Computed lattice parameter c and lattice parameter b of crystals of space group C222 that contain gold

Listed here are 15 crystals of space group C222 that contain gold with their lattice parameter c and lattice parameter b. These are calculated values, obtained with PBEsol in GPAW, not measurements.

| crystal | c (Å) | b (Å) |
|---|---|---|
| AgAuBi8 | 6.74 | 13.03 |
| AuPdBi4Sb4 | 6.68 | 12.37 |
| AuSn8Sb | 6.89 | 12.00 |
| CdAuPb8 | 6.94 | 11.97 |
| In8CuAu | 6.30 | 11.93 |
| CdAuSn8 | 6.57 | 11.78 |
| AuPdSn4Sb4 | 6.51 | 11.77 |
| In8CdAu | 6.45 | 11.74 |
| AgAuSn8 | 6.55 | 11.67 |
| CuAuSn8 | 6.44 | 11.59 |
| AuPdSn8 | 6.42 | 11.56 |
| NiAuSn8 | 6.42 | 11.41 |
| CoAuSn8 | 6.38 | 11.30 |
| TiAl8Au3 | 8.60 | 9.13 |
| Al8Cu2AgAu | 8.70 | 8.60 |

Among these crystals the lattice parameter c is largest for Al8Cu2AgAu and smallest for In8CuAu, with values of 8.70 Å and 6.30 Å. Knowing the lattice parameter b of a crystal here tells one little about its lattice parameter c. For the 8 crystals that contain tin, the mean lattice parameter c comes to 6.52 Å. The remaining crystals give a mean of 7.20 Å.

Whether all of these crystals can be prepared is not something these calculations can answer. Some are known only from calculations.